Below, 6 crystals of space group P6_3mc are listed together with their minimum optical phonon frequency, volume per atom, lattice parameter c and maximum zone-centre phonon frequency without LO shift. All values were obtained from calculations with r2SCAN+rVV10 in the unnamed code.

| crystal | min. optical phonon at Γ (cm⁻¹) | volume per atom (Å³) | c (Å) | max. phonon at Γ, no LO shift (cm⁻¹) |
|---|---|---|---|---|
| PtS2 | 27.88 | 19.31 | 10.6898 | 346.3 |
| ZrS2 | 23.69 | 23.13 | 11.8526 | 351.8 |
| SnS2 | 26.59 | 23.10 | 11.9418 | 361.6 |
| WS2 | 27.70 | 17.99 | 12.0407 | 386.7 |
| VS2 | 33.92 | 17.84 | 11.6904 | 405.9 |
| MoS2 | 35.90 | 17.80 | 11.9961 | 407.8 |

A general tendency is observed for the volume per atom to fall as the minimum optical phonon frequency rises. An exception is formed by PtS2 and WS2: PtS2 has the higher minimum optical phonon frequency (27.88 cm⁻¹ against 27.70 cm⁻¹), yet its volume per atom is larger (19.31 Å³ against 17.99 Å³). The largest volume per atom in the table is found for ZrS2 (23.13 Å³), the smallest for MoS2 (17.80 Å³).